**Crystals that contain sulfur: density, band gap and volume per atom**

The table below lists the density, band gap and volume per atom of 9 crystals that contain sulfur, calculated with PBEsol in the unnamed plane-wave code.

| crystal | density (g/cm³) | band gap (eV) | volume per atom (Å³) |
|---|---|---|---|
| AlGaCu2S4 (I-4) | 4.024 | 1.2 | 18.158 |
| NbCuS3 (R3c) | 4.670 | 0.2 | 17.966 |
| Sn2Pb3S5 (R-3m) | 6.808 | 0.0 | 24.863 |
| La2S3 (P-3m1) | 4.861 | 2.1 | 25.552 |
| RbYbSeS (R3m) | 5.593 | 0.0 | 27.428 |
| Ni3Cu3SeS5 (P3m1) | 5.342 | 0.0 | 15.697 |
| RhS2 (rutile) | 5.390 | 0.0 | 17.152 |
| ZnHg3Te2SeS (Cm) | 7.441 | 0.0 | 28.825 |
| Ag5PS4ICl (Pm) | 5.492 | 1.1 | 21.690 |

As a rule, the density tends to be lower where the band gap is larger. An example that does not fit is Ag5PS4ICl, whose band gap (1.1 eV) is larger than that of Ni3Cu3SeS5 (0.0 eV), although its density (5.492 g/cm³) is higher than that of Ni3Cu3SeS5 (5.342 g/cm³).

The band gaps here come from PBEsol, which usually gives smaller values than measurement.